### Densities of states near the Fermi level of crystals of space group P6_3/mmc

We calculated the densities of states near the Fermi level of 8 crystals of space group P6_3/mmc with AM05, using SIESTA. The table collects the results. The geometries come from an earlier relaxation with PBE, not from the method used for the values. The column with the mean atomic mass needs no calculation. The formula fixes it.

```
crystal	mean atomic mass (u)	DOS within 0.2 eV of the Fermi level (states/eV per atom)
MoN	55	0.4
VHI	60	1.2
ScZn3	60	0.5
ZrZn3	72	0.4
Co3W	90	1.0
Hf3B2	111	0.7
MnInPt	122	0.6
Pt2Si	139	0.4
```

Sorting by mean atomic mass does not bring the density of states near the Fermi level into any clear order.